### Distance to the site's neighbours and change in volume per atom of point defects in crystals that contain germanium

Below are the distance to the site's neighbours and change in volume per atom of 10 point defects in crystals that contain germanium. They come from r2SCAN calculations in the unnamed code.

```
crystal     crystal structure                      defect  mean distance to neighbours (Å)  change in volume (%)
TiVSiGe                  Pmm2  Ag-doped, cell of 32 atoms                           2.8125                 0.823
Al2SiGeO7                  Cm                     7.14% F                           1.7045                 3.145
Ti4Si3Ge                 Fmmm                    16.7% As                           2.8685                 3.233
Ti4Si5Ge3                  C2                    6.67% Sb                           2.7965                 1.962
Si3Ge2SnN8                 Pm  Al-doped, cell of 42 atoms                           1.8933                 1.252
MnAlGe                 P4/nmm  Sn-doped, cell of 24 atoms                           2.7361                 2.639
Hf5Ge3               P6_3/mcm                       5% Ti                           2.7600                -0.885
Ge                   P6_3/mmc                    1.39% Li                           2.4425                 0.084
GeSn2C                  P-4m2  In-doped, cell of 32 atoms                           2.4554                -0.197
SiGe              zinc blende  Li-doped, cell of 54 atoms                           2.4735                 0.343
```

The distance to the site's neighbours is largest for Ti4Si3Ge with 16.7% As, at 2.8685 Å, and smallest for Al2SiGeO7 with 7.14% F, at 1.7045 Å. The distance to the site's neighbours does not follow the change in volume per atom in any clear way here. The 3 crystals that contain titanium have a mean distance to the site's neighbours of 2.8258 Å. The others have a mean of 2.3522 Å.